Crystals that contain hafnium, densities of states near the Fermi level

For 9 crystals that contain hafnium, densities of states near the Fermi level were calculated with LDA in Quantum ESPRESSO, and the table gives the results. The structures used here had been relaxed with PBEsol. The mean atomic mass is not a calculated result but follows from the formula.

```
crystal     structure  DOS within 0.2 eV of the Fermi level (states/eV per atom)  mean atomic mass (u)
Sr2HfTaO6        C2/m                                                       0.21                 63.07
HfNbO4          P-4m2                                                       0.65                 55.90
Y2Hf3PC4          R3m                                                       0.28                 79.23
HfTiCO            R3m                                                       0.35                 63.59
HfBe2Co       Heusler                                                       0.45                 63.86
HfTiSiC           R3m                                                       0.39                 66.61
Hf2NbO6         P-3m1                                                       0.68                 60.65
ZrHfCN            R3m                                                       0.24                 73.93
ZrHfCo4Si4       Cmmm                                                       0.51                 61.78
```

The highest density of states near the Fermi level is that of Hf2NbO6, at 0.68 states/eV per atom, and the lowest is that of Sr2HfTaO6, at 0.21 states/eV per atom. Mean atomic mass and density of states near the Fermi level tend to move in opposite directions in this table.

An exception is HfTiSiC. Its mean atomic mass, 66.61 u, is higher than that of Sr2HfTaO6, 63.07 u, but its density of states near the Fermi level, 0.39 states/eV per atom, is higher than the 0.21 states/eV per atom of Sr2HfTaO6. For the 4 crystals that contain carbon, the density of states near the Fermi level averages 0.32 states/eV per atom. The remaining crystals average 0.50 states/eV per atom.